**Band gap and formation energy of crystals of space group R3m that contain carbon**

Values of band gap and formation energy for 6 crystals of space group R3m that contain carbon. They were calculated in ABINIT with PBEsol. The column for mean atomic mass is not computed. It is taken from the chemical formula.

| crystal | band gap (eV) | mean atomic mass (u) | formation energy (eV/atom) |
|---|---|---|---|
| HfTa2MoC4 | 0.000 | 85.5 | −0.59 |
| TiSi4C5 | 1.092 | 22.0 | −0.19 |
| WMoC | 0.000 | 97.3 | −0.10 |
| TiSiC2 | 1.223 | 25.0 | −0.08 |
| HfSiC2 | 1.176 | 57.6 | −0.01 |
| ZrSiC2 | 0.938 | 35.8 | 0.03 |

Band gap and mean atomic mass tend to move in opposite directions. Where the band gap is larger, the mean atomic mass is mostly lower. Compare TiSiC2 with TiSi4C5. TiSiC2 has the larger band gap (1.223 eV against 1.092 eV), but its mean atomic mass is higher (25.0 u against 22.0 u).